## Crystals of three elements: calculated density of states near the Fermi level and Fermi velocity

For 12 crystals of three elements I calculated the density of states near the Fermi level and Fermi velocity with PBEsol in FLEUR. The results are in the table that follows. The column with the mean atomic mass comes from the formula alone.

| crystal | DOS within 0.2 eV of the Fermi level (states/eV per atom) | mean Fermi velocity (×10⁵ m/s) | mean atomic mass (u) |
|---|---|---|---|
| MgNi2Sn (Heusler) | 0.5 | 6.567 | 65.1 |
| CoIrMo2 (P3m1) | 1.0 | 3.527 | 110.8 |
| Zr2SiC (R-3m) | 0.3 | 5.681 | 55.6 |
| TiNbMo (I4mm) | 1.4 | 3.252 | 78.9 |
| FeCo2Pt (Pmmm) | 1.0 | 2.971 | 92.2 |
| Ag2PdSn (F-43m) | 0.3 | 10.087 | 110.2 |
| NbV2W (Heusler) | 1.3 | 4.700 | 94.7 |
| ScZrCu2 (Pm) | 0.8 | 2.023 | 65.8 |
| AlTlAs2 (P4/mmm) | 0.4 | 8.485 | 95.3 |
| Cu2PtRh (P4mm) | 1.2 | 2.899 | 106.3 |
| InCo2Cu (Cm) | 1.0 | 2.323 | 74.1 |
| AgAuPd2 (Pmm2) | 0.5 | 5.186 | 129.4 |

Crystals with a higher Fermi velocity tend to have a lower density of states near the Fermi level, though not in every case. I find that NbV2W and ScZrCu2 break the tendency. NbV2W has the higher Fermi velocity (4.700 ×10⁵ m/s to 2.023 ×10⁵ m/s), while its density of states near the Fermi level, 1.3 states/eV per atom, is higher than that of ScZrCu2, 0.8 states/eV per atom.